For 11 crystals of space group Cm, the Debye temperature and bulk modulus were calculated with MACE-MPA-0 using MACE 0.3.16, and the results are collected in the table below. No calculation was needed for the mean atomic mass, which is obtained from the formula.

```
crystal	elastic Debye temperature (K)	bulk modulus (GPa)	mean atomic mass (u)
Si10GePb	386	74.5	46.72
Cs2Na2Sb2O5	142	14.6	57.76
Al3Cu4AgPt2	282	115.3	83.32
Ta3Nb2VN3	421	274.1	91.29
VCoNiRuSi8	430	150.0	41.19
B4SbAsP2	536	151.5	37.73
Al4GaSb5	258	52.8	78.65
Ta3Nb4VC5N3	452	293.7	66.72
YAl3P3N	358	83.5	34.60
AlGa2BSb4	245	56.0	83.03
TiNbMo2N4	509	286.1	48.59
```

On the whole, the Debye temperature is higher where the bulk modulus is higher. Al3Cu4AgPt2 and Si10GePb go against this tendency. The bulk modulus is higher for Al3Cu4AgPt2 (115.3 GPa) than for Si10GePb (74.5 GPa), whereas the Debye temperature of Al3Cu4AgPt2, 282 K, is lower than that of Si10GePb, 386 K.

Ta3Nb4VC5N3 likewise does not follow the trend when set against B4SbAsP2. Its bulk modulus is higher (293.7 GPa versus 151.5 GPa), whereas its Debye temperature is lower (452 K versus 536 K). Averaged over the 3 crystals that contain niobium, the bulk modulus is 284.6 GPa. The remaining crystals average 87.3 GPa.